## Computed mean nearest-neighbour distance, maximum zone-centre phonon frequency without LO shift and minimum direct gap for crystals of three elements

The following table gives mean nearest-neighbour distance, maximum zone-centre phonon frequency without LO shift and minimum direct gap for 19 crystals of three elements. The values were obtained from r2SCAN calculations performed with the unnamed code. Mean atomic mass is included as a quantity fixed by the formula, independent of the calculations.

```
crystal                    mean nearest-neighbour distance (Å)  max. phonon at Γ, no LO shift (cm⁻¹)  minimum direct gap (eV)  mean atomic mass (u)
MgHg2Te3 (P3m1)                                          2.823                                247.99                     0.22                134.71
MgZn3Te4 (P3m1)                                          2.664                                282.48                     1.84                 91.36
Mg3BiSb (P3m1)                                           2.914                                246.42                     1.05                 80.73
Ga2InAs3 (P3m1)                                          2.479                                258.22                     0.29                 79.84
AlAgSe2 (I-42d)                                          2.464                                360.25                     1.79                 73.20
HfSnS4 (I-4)                                             2.399                                387.76                     2.05                 70.91
TaAgO3 (cubic perovskite)                                2.143                                553.86                     2.67                 67.36
YIn4N5 (I4/mmm)                                          2.293                                582.57                     0.53                 61.82
CsCN (Amm2)                                              1.869                               2132.00                     5.69                 52.98
SrCaSi (Pnma)                                            3.113                                245.49                     0.71                 51.93
Zr3HfO8 (I-42m)                                          2.067                                708.51                     4.78                 48.35
VAlFe2 (Heusler)                                         2.450                                394.25                     0.45                 47.40
Ga2CdO4 (spinel)                                         2.028                                720.78                     2.45                 45.12
InAlN2 (Pmn2_1)                                          1.946                                736.67                     1.48                 42.45
ZrTiO4 (Pmma)                                            1.984                                675.78                     2.62                 33.85
MgGeN2 (I-42d)                                           1.922                                756.05                     3.19                 31.24
YPO4 (I4_1/amd)                                          1.670                               1057.99                     6.79                 30.65
Li2PdO2 (Immm)                                           1.950                                623.33                     2.16                 30.46
CaTiO3 (R3c)                                             1.970                                830.95                     3.31                 27.19
```

In terms of maximum zone-centre phonon frequency without LO shift, CsCN (2132.00 cm⁻¹) and SrCaSi (245.49 cm⁻¹) mark the two ends of the range. Mean nearest-neighbour distance and maximum zone-centre phonon frequency without LO shift broadly run against each other in this set, with a larger mean nearest-neighbour distance usually matched by a lower maximum zone-centre phonon frequency without LO shift. The tendency does not hold for Ga2CdO4 and Li2PdO2. Although Ga2CdO4 has a larger mean nearest-neighbour distance (2.028 Å, against 1.950 Å for Li2PdO2), its maximum zone-centre phonon frequency without LO shift of 720.78 cm⁻¹ is higher than the 623.33 cm⁻¹ of Li2PdO2. Of the crystals listed, 4 contain nitrogen. Their mean maximum zone-centre phonon frequency without LO shift is 1051.82 cm⁻¹, while that of the others is 506.27 cm⁻¹.